For 15 point defects in crystals that contain cadmium, the maximum shift of a host atom and outward shift of the neighbours were computed with Stillinger-Weber in LAMMPS. The table shows them.

\begin{tabular}{lrrrr}
\hline
crystal & crystal structure & defect & max. shift of a host atom (Å) & mean outward shift of neighbours (Å) \\
\hline
ZnCd3Te2Se2 & P3m1 & Cd-on-Se antisite (next to 3 Cd and 1 Zn), cell of 32 atoms & 0.151 & 0.14 \\
Zn2CdHgS4 & P3m1 & Cd-on-Zn antisite (site 1 of 2), +2.4\% biaxial strain in the (0001) plane, cell of 32 atoms & 0.148 & 0.12 \\
Zn3Cd3Se5S & P3m1 & S-on-Se antisite (site 2 of 5), cell of 36 atoms & 0.082 & -0.06 \\
Zn2Cd2Te3Se & Pmm2 & Zn vacancy, cell of 31 atoms & 0.414 & -0.25 \\
Zn2Cd2SeS3 & P3m1 & S vacancy (site 2 of 3), cell of 31 atoms & 0.050 & -0.04 \\
Cd2TeS & R3m & Te-on-S antisite, cell of 28 atoms & 0.184 & 0.18 \\
ZnCdHgTe3 & P3m1 & Hg-on-Zn antisite, cell of 24 atoms & 0.132 & 0.11 \\
Cd5HgTeSe5 & P3m1 & Cd vacancy (site 1 of 5), cell of 35 atoms & 0.447 & -0.33 \\
HgCdTe2 & P3m1 & Cd-on-Te antisite (next to 1 Cd and 3 Hg), cell of 36 atoms & 0.054 & -0.04 \\
CdHgSeS & R3m & Hg-on-Cd antisite, cell of 28 atoms & 0.009 & 0.01 \\
ZnCd3SeS3 & P3m1 & Se-on-S antisite (site 2 of 3), cell of 32 atoms & 0.062 & 0.05 \\
ZnCd3Se2S2 & R3m & S vacancy (next to 3 Cd and 1 Zn), cell of 31 atoms & 0.025 & 0.01 \\
ZnCd2Te3 & I-4m2 & Zn-on-Cd antisite, cell of 30 atoms & 0.117 & -0.12 \\
Zn2CdHg3Te6 & Cm & Hg-on-Zn antisite (site 2 of 2), cell of 24 atoms & 0.129 & 0.11 \\
Zn2Cd5Se6S & R3m & Cd-on-Zn antisite (site 2 of 2), cell of 42 atoms & 0.133 & 0.11 \\
\hline
\end{tabular}

Sorting by outward shift of the neighbours does not sort the maximum shift of a host atom in any recognizable way. The Cd vacancy in Cd5HgTeSe5 has the largest maximum shift of a host atom in the table (0.447 Å). The smallest maximum shift of a host atom belongs to the Hg-on-Cd antisite in CdHgSeS (0.009 Å). Of the crystals, 8 contain tellurium. Their mean maximum shift of a host atom is 0.203 Å, that of the others 0.073 Å.